Computed values of ionisation energy and minimum direct gap for films with (001) faces

For 8 films with (001) faces, the table gives the ionisation energy and minimum direct gap as calculated with r2SCAN in VASP 6.6.1. The structures entering these calculations are those obtained earlier by relaxation with PBE.

```
crystal       crystal structure                   film  ionisation energy (eV)  minimum direct gap (eV)
GeO2(001)                  Pa-3                  4.8 Å                    7.87                      1.6
PbTe(001)             rock salt                  9.8 Å                    4.75                      1.1
PbSe(001)             rock salt                 15.5 Å                    4.69                      1.0
Al4GeO8(001)               C2/m                 15.2 Å                    6.92                      2.5
Sc2AlN3(001)             I4/mmm                  6.5 Å                    3.13                      1.2
SiO2(001)                     –  9 Å, O at the surface                    8.50                      4.1
Li2HIO(001)                Pnma                  9.9 Å                    6.02                      4.4
Ge(001)                P4_32_12       10.7 Å, H-capped                    5.27                      1.5
```

Crystals with a higher ionisation energy tend to have a larger minimum direct gap as well, though not without exception. The tendency does not hold for GeO2(001) and Li2HIO(001). Although GeO2(001) has a higher ionisation energy (7.87 eV, compared with 6.02 eV), its minimum direct gap is smaller: 1.6 eV against 4.4 eV. A mean ionisation energy of 7.33 eV is found for the 4 crystals that contain oxygen, compared with 4.46 eV for the rest.